Listed below are 9 zinc-doped crystals, each with its maximum gap near the Fermi level, distance to the site's neighbours and maximum atomic spin moment as calculated with LDA in VASP 6.6.1.

| crystal | crystal structure | defect | max. gap near the Fermi level (eV) | mean distance to neighbours (Å) | max. spin moment of an atom (μB) |
|---|---|---|---|---|---|
| Sc2Al2InN5 | R3m | Zn-doped, cell of 40 atoms | 1.12 | 2.167 | 0.12 |
| GaInO3 | P6_3/mmc | Zn-doped, cell of 30 atoms | 1.66 | 2.085 | 0.11 |
| AlGa2InO6 | R3 | Zn-doped, cell of 40 atoms | 2.94 | 2.104 | 0.08 |
| LaScAlBiO6 | R3 | Zn-doped, cell of 40 atoms | 3.02 | 2.046 | 0.06 |
| ScAl5N6 | R3 | Zn-doped, cell of 48 atoms | 3.62 | 2.005 | 0.22 |
| CsAlO2 | Fd-3m | Zn-doped, cell of 32 atoms | 4.40 | 1.898 | 0.14 |
| Al3GaO6 | R3 | Zn-doped, cell of 40 atoms | 4.58 | 2.022 | 0.13 |
| LiAlO2 | R-3m | Zn-doped, cell of 64 atoms | 5.26 | 2.189 | 0.30 |
| Al2O3 | R-3 | Zn-doped, cell of 40 atoms | 5.49 | 2.003 | 0.15 |

Where the maximum atomic spin moment is larger, the maximum gap near the Fermi level is usually larger too. An exception appears with Zn-doped Sc2Al2InN5 and Zn-doped LaScAlBiO6. Although Zn-doped Sc2Al2InN5 has the larger maximum atomic spin moment (0.12 μB against 0.06 μB), its maximum gap near the Fermi level of 1.12 eV is smaller than the 3.02 eV of Zn-doped LaScAlBiO6. Another counterexample involves Zn-doped ScAl5N6 and Zn-doped Al3GaO6. The maximum atomic spin moment of Zn-doped ScAl5N6 is larger, at 0.22 μB against 0.13 μB for Zn-doped Al3GaO6, whereas its maximum gap near the Fermi level, 3.62 eV, is smaller than that of Zn-doped Al3GaO6, 4.58 eV. The maximum atomic spin moment ranges from 0.06 μB for Zn-doped LaScAlBiO6 to 0.30 μB for Zn-doped LiAlO2. Averaged over the 3 crystals that contain indium, the maximum atomic spin moment comes to 0.10 μB, while the others average 0.17 μB.